Below are 8 point defects in crystals that contain selenium with their gap between filled and empty levels and outward shift of the neighbours, all calculated with rVV10 using the unnamed plane-wave code.

| crystal | crystal structure | defect | gap between filled and empty levels (eV) | mean outward shift of neighbours (Å) |
|---|---|---|---|---|
| Mo2Te3Se | P3m1 | Te vacancy (site 1 of 3), cell of 23 atoms | 0.18 | -0.098 |
| GeBi3SbSe7 | P3m1 | Sb-on-Se antisite (site 5 of 7), cell of 36 atoms | 0.00 | 0.024 |
| GaIn3Se4 | Cm | Se vacancy (site 1 of 4), +1% biaxial strain in the (10-10) plane, cell of 31 atoms | 0.09 | 0.272 |
| GaInSeS | P-6m2 | S vacancy, cell of 31 atoms | 0.27 | -0.239 |
| Mo2TeSeS2 | P3m1 | Se vacancy (site 2 of 2), cell of 35 atoms | 0.00 | -0.025 |
| GaIn3Se3S | P3m1 | In vacancy (next to 1 In and 3 Se), cell of 31 atoms | 0.00 | 0.029 |
| PdSeS | P2_1/c | S vacancy, cell of 23 atoms | 0.00 | -0.079 |
| Ge4TeSeS2 | Pm | S vacancy (site 1 of 2), cell of 31 atoms | 0.38 | -0.371 |

- Crystals with a larger outward shift of the neighbours mostly have a smaller gap between filled and empty levels.
- An exception: the Se vacancy in GaIn3Se4 has a larger outward shift of the neighbours than the Se vacancy in Mo2TeSeS2 (0.272 Å against -0.025 Å), and still its gap between filled and empty levels of 0.09 eV is larger than that of the Se vacancy in Mo2TeSeS2, 0.00 eV.
- The largest outward shift of the neighbours belongs to the Se vacancy in GaIn3Se4, at 0.272 Å, and the smallest outward shift of the neighbours to the S vacancy in Ge4TeSeS2, at -0.371 Å.